Summary: layer spacing, band gap and electron affinity of sheets that contain selenium

The table lists the layer spacing, band gap and electron affinity of 10 sheets that contain selenium, which I calculated with r2SCAN+D3(BJ) in the unnamed code.

\begin{tabular}{lrrrr}
\hline
crystal & form & layer spacing (Å) & band gap (eV) & electron affinity (eV) \\
\hline
ScSiSe3 & 4 layers & 6.64 & 1.500 & 4.9 \\
Sn3Se4S2 & 2 layers & 6.18 & 1.285 & 5.2 \\
In2Se3 & 2 layers & 7.09 & 1.268 & 4.4 \\
Mo5Te2Se8 & 2 layers & 6.68 & 1.255 & 3.9 \\
Hf2SeS3 & 2 layers & 6.01 & 1.233 & 5.1 \\
Hf3Se5S & 2 layers & 6.20 & 0.963 & 5.0 \\
BiSbTeSe2 & parallel, Se over Te & 9.91 & 0.926 & 4.7 \\
ZrSeS & 2 layers & 6.08 & 0.869 & 5.3 \\
Zr2HfSe6 & 3 layers & 6.17 & 0.767 & 5.2 \\
Sn3TeSe8 & 2 layers & 6.33 & 0.324 & 5.4 \\
\hline
\end{tabular}

The electron affinity ranges from 3.9 eV for Mo5Te2Se8 to 5.4 eV for Sn3TeSe8. The layer spacing and the electron affinity tend to run against each other: a larger layer spacing mostly comes with a smaller electron affinity. One exception is Sn3TeSe8: its layer spacing is larger than that of Hf2SeS3 (6.33 Å against 6.01 Å), yet its electron affinity is larger (5.4 eV against 5.1 eV).